Fermi velocity, density and volume per atom of crystals with the fluorite structure, a worked exercise

The table below lists the Fermi velocity, density and volume per atom of 7 crystals with the fluorite structure, all calculated with WC in GPAW.

```
crystal  mean Fermi velocity (×10⁵ m/s)  density (g/cm³)  volume per atom (Å³)
ScH2                               5.62            2.962                  8.78
CrSi2                              3.87            4.068                 14.72
ZrS2                               3.41            4.350                 19.77
CoSi2                              7.47            5.043                 12.63
LaH2                               5.11            5.342                 14.60
ZrSe2                              3.58            5.996                 23.00
LuH2                               7.22            9.653                 10.15
```

As a general tendency, where the Fermi velocity is higher, the volume per atom is smaller. Compare CoSi2 with ScH2. The Fermi velocity of CoSi2 is higher (7.47 ×10⁵ m/s against 5.62 ×10⁵ m/s), while its volume per atom is larger (12.63 Å³ against 8.78 Å³). Of the crystals listed, 3 contain hydrogen. Their mean volume per atom is 11.18 Å³, against 17.53 Å³ for the others.